# Table of mean nearest-neighbour distance and density for crystals of space group Cmme

The table below covers 9 crystals of space group Cmme. For each one it gives the mean nearest-neighbour distance and density as I computed them with r2SCAN in the unnamed code.

```
crystal    mean nearest-neighbour distance (Å)  density (g/cm³)
Mg3SbAs                                   2.71            3.446
InCuO                                     1.99            6.050
TaWMo4                                    2.72           12.940
Al2CoCu                                   2.48            6.034
Na4TiP2O9                                 1.77            2.792
Li3InO2                                   1.88            3.311
InSn                                      3.20            7.185
NaAuO                                     2.06            7.069
Al4CuAu                                   2.57            6.393
```

The mean nearest-neighbour distance ranges from 1.77 Å for Na4TiP2O9 up to 3.20 Å for InSn. Crystals with a higher density mostly have a larger mean nearest-neighbour distance as well, though not in every case. I'd point to NaAuO and Mg3SbAs as one exception. The density is 7.069 g/cm³ for NaAuO and 3.446 g/cm³ for Mg3SbAs, while the mean nearest-neighbour distance is 2.06 Å for NaAuO and 2.71 Å for Mg3SbAs, so the mean nearest-neighbour distance of NaAuO is smaller despite its higher density. The density of InSn (7.185 g/cm³) is very close to that of NaAuO (7.069 g/cm³). Their mean nearest-neighbour distance is not: I get 3.20 Å and 2.06 Å.